Sheets that contain phosphorus: calculated density of states near the Fermi level, net spin moment per atom and energy above the bulk

The table below contains 7 sheets that contain phosphorus, together with their density of states near the Fermi level, net spin moment per atom and energy above the bulk as calculated in VASP 6.6.1 with rVV10.

| crystal | form | DOS within 0.2 eV of the Fermi level (states/eV per atom) | net moment per atom (μB) | energy above the bulk (J/m²) |
|---|---|---|---|---|
| Fe2P2Se3S3 | 2 layers | 0.6 | 0.755 | 0.380 |
| Mn2SbPSe6 | 2 layers | 0.4 | 0.800 | 0.435 |
| VCrP2Se8 | single layer | 0.4 | 0.403 | 0.364 |
| MnPSe3 | 2 layers | 0.3 | 0.978 | 0.347 |
| NiPS4 | 2 layers | 0.4 | 0.155 | 0.420 |
| TiVP2Te6 | single layer | 0.6 | 0.309 | 0.405 |
| MnFePBr | 3 layers | 0.7 | 0.983 | 0.556 |

In this set of crystals, the net spin moment per atom does not follow the energy above the bulk in any recognizable way.